The table below lists the minimum optical phonon frequency, volume per atom, density and maximum zone-centre phonon frequency without LO shift of 13 crystals of space group Pm-3m. All values were calculated with r2SCAN in VASP 6.6.1.

| crystal | min. optical phonon at Γ (cm⁻¹) | volume per atom (Å³) | density (g/cm³) | max. phonon at Γ, no LO shift (cm⁻¹) |
|---|---|---|---|---|
| Pb3SbN | −248 | 26.228 | 9.59 | 74.3 |
| Cr3GaO | −103 | 11.084 | 7.24 | 551.6 |
| LaAl6 | −75 | 31.260 | 2.28 | 593.4 |
| Cu4Br3Cl | −45 | 18.514 | 5.93 | 155.5 |
| Ca3BiN | 101 | 23.457 | 4.86 | 310.0 |
| Ca3SbN | 113 | 22.952 | 3.70 | 325.8 |
| Y3InN | 115 | 22.247 | 5.90 | 407.5 |
| CaB6 | 138 | 10.135 | 2.46 | 1285.4 |
| Ti3AlN | 145 | 13.949 | 4.39 | 643.2 |
| Li3BrO | 166 | 12.382 | 3.13 | 482.2 |
| HfV3C4 | 171 | 9.890 | 7.96 | 801.4 |
| CeB6 | 182 | 9.973 | 4.88 | 1302.0 |
| LaB6 | 191 | 10.227 | 4.73 | 1265.9 |

Looking down the table, one sees that the volume per atom mostly runs opposite to the maximum zone-centre phonon frequency without LO shift: crystals with a higher maximum zone-centre phonon frequency without LO shift usually have a smaller volume per atom. A comparison of LaAl6 with Cu4Br3Cl runs against this tendency: LaAl6 has a higher maximum zone-centre phonon frequency without LO shift (593.4 cm⁻¹ against 155.5 cm⁻¹), and yet its volume per atom, 31.260 Å³, is larger than the 18.514 Å³ of Cu4Br3Cl.

The volume per atom ranges from 9.890 Å³ for HfV3C4 to 31.260 Å³ for LaAl6. Averaged over the 3 crystals that contain boron, the volume per atom is 10.112 Å³. For the others, the mean is 19.196 Å³.

As is common practice, imaginary frequencies are listed here as negative numbers. Wherever such a value appears, the structure should be regarded as unstable in this form.